Table of mean nearest-neighbour distance and density for crystals that contain molybdenum

The table below holds mean nearest-neighbour distance and density for 6 crystals that contain molybdenum. All values were calculated with TPSS using VASP 6.6.1.

```
crystal,structure,mean nearest-neighbour distance (Å),density (g/cm³)
Ta2W3MoN6,Amm2,2.20,14.4
MoN,P6_3mc,2.16,9.0
MoN,rock salt,2.17,8.9
WMoSi4,Cmme,2.60,8.1
ZrMoN2,P312,2.23,8.0
WMoO6,Fm-3m,1.91,5.6
```

Density versus mean nearest-neighbour distance: no discernible pattern. Range of mean nearest-neighbour distance: from 1.91 Å for WMoO6 to 2.60 Å for WMoSi4.